## Tellurium-doped crystals that contain selenium: substitution energy, gap between filled and empty levels and change in volume per atom

Here we turn to 7 tellurium-doped crystals that contain selenium. Their substitution energy, gap between filled and empty levels and change in volume per atom, as calculated with r2SCAN+rVV10 in the unnamed code, are listed in the table that follows.

```
crystal    crystal structure                      defect  substitution energy (eV)  gap between filled and empty levels (eV)  change in volume (%)
GaCuSe2                I-42d  Te-doped, cell of 32 atoms                      3.31                                     0.000                   2.1
GeSe                    Pnma  Te-doped, cell of 32 atoms                      1.40                                     0.641                   2.3
ThSeO                 P4/nmm  Te-doped, cell of 24 atoms                      1.32                                     1.062                   1.9
ScZrAgSe4               Imma  Te-doped, cell of 56 atoms                      0.90                                     0.437                   0.7
Ga3Se2S                 P3m1  Te-doped, cell of 36 atoms                      0.75                                     1.341                   1.4
CdSe               rock salt  Te-doped, cell of 54 atoms                      0.74                                     0.000                   0.8
InSe                P6_3/mmc  Te-doped, cell of 32 atoms                      0.54                                     0.872                   1.5
```

For these crystals, knowing the gap between filled and empty levels tells us little about the substitution energy, since the two are not clearly related here.